Using the unnamed code with r2SCAN+rVV10, the gap between filled and empty levels, change in volume per atom and distance to the site's neighbours were calculated for 11 sulfur-doped crystals, and the results are gathered in the table.

<table>
<tr><th>crystal</th><th>crystal structure</th><th>defect</th><th>gap between filled and empty levels (eV)</th><th>change in volume (%)</th><th>mean distance to neighbours (Å)</th></tr>
<tr><td>BaAl2O4</td><td>P6_322</td><td>S-doped, cell of 42 atoms</td><td>4.28</td><td>4.3</td><td>2.228</td></tr>
<tr><td>C</td><td>R-3m</td><td>S-doped, cell of 52 atoms</td><td>0.03</td><td>4.2</td><td>1.720</td></tr>
<tr><td>Y3BiO3</td><td>C2/m</td><td>S-doped, cell of 28 atoms</td><td>0.46</td><td>3.2</td><td>2.679</td></tr>
<tr><td>MnCN2</td><td>R-3m</td><td>S-doped, cell of 32 atoms</td><td>0.00</td><td>2.5</td><td>1.583</td></tr>
<tr><td>Ga4GeO8</td><td>C2/m</td><td>S-doped, cell of 39 atoms</td><td>2.86</td><td>1.4</td><td>2.289</td></tr>
<tr><td>Ge</td><td>P6_3/mmc</td><td>S-doped, cell of 32 atoms</td><td>0.00</td><td>1.0</td><td>2.539</td></tr>
<tr><td>Si</td><td>Cmcm</td><td>S-doped, cell of 60 atoms</td><td>0.00</td><td>0.0</td><td>2.448</td></tr>
<tr><td>GaAlAs2</td><td>Pmn2_1</td><td>S-doped, cell of 32 atoms</td><td>0.00</td><td>-0.2</td><td>2.454</td></tr>
<tr><td>SrHBr</td><td>P4/nmm</td><td>S-doped, cell of 48 atoms</td><td>0.86</td><td>-0.3</td><td>3.094</td></tr>
<tr><td>Zn3Al2Se6</td><td>R3</td><td>S-doped, cell of 44 atoms</td><td>2.41</td><td>-0.7</td><td>2.363</td></tr>
<tr><td>GeBi4Te7</td><td>P-3m1</td><td>S-doped, cell of 36 atoms</td><td>0.73</td><td>-1.0</td><td>2.761</td></tr>
</table>

Splitting the table helps here: the 3 crystals that contain oxygen average 2.53 eV in gap between filled and empty levels, the remaining ones 0.50 eV. We find no consistent pattern linking the gap between filled and empty levels to the change in volume per atom in this table.